All values in this table were calculated with LDA, using CP2K 2026.2. It covers the band gap and mean nearest-neighbour distance of 18 single layers.

```
crystal	band gap (eV)	mean nearest-neighbour distance (Å)
GaAsTeSe2	0.00	2.614
ScAlCl6	3.78	2.325
Sc2GeSe4	0.00	2.592
BAs	0.74	1.926
Ge2Se3S	0.00	2.476
GaInSe3	0.34	2.477
SiSn3Se4S4	0.57	2.471
Si6As5P	1.66	2.320
GaSb	0.00	2.728
ZnSn3O4	2.56	2.069
ScInGeTe4	0.00	2.814
Al2GeI2	0.00	2.716
B2TeC	0.00	1.782
GaTlSe2	0.71	2.556
Ga2InSb3Te9	0.00	2.878
Si2AsP	1.76	2.281
ZrTiSeS5	0.47	2.322
HgGeSe2	0.00	2.568
```

Crystals with a larger band gap generally had a smaller mean nearest-neighbour distance. The trend did not hold for GaTlSe2 compared with B2TeC. Although GaTlSe2 had the larger band gap (0.71 eV versus 0.00 eV), its mean nearest-neighbour distance (2.556 Å) was larger than that of B2TeC (1.782 Å). The tendency also failed for ScAlCl6 compared with BAs. The band gap was larger for ScAlCl6, at 3.78 eV against 0.74 eV for BAs, and yet the mean nearest-neighbour distance of ScAlCl6, at 2.325 Å, was larger than the 1.926 Å of BAs.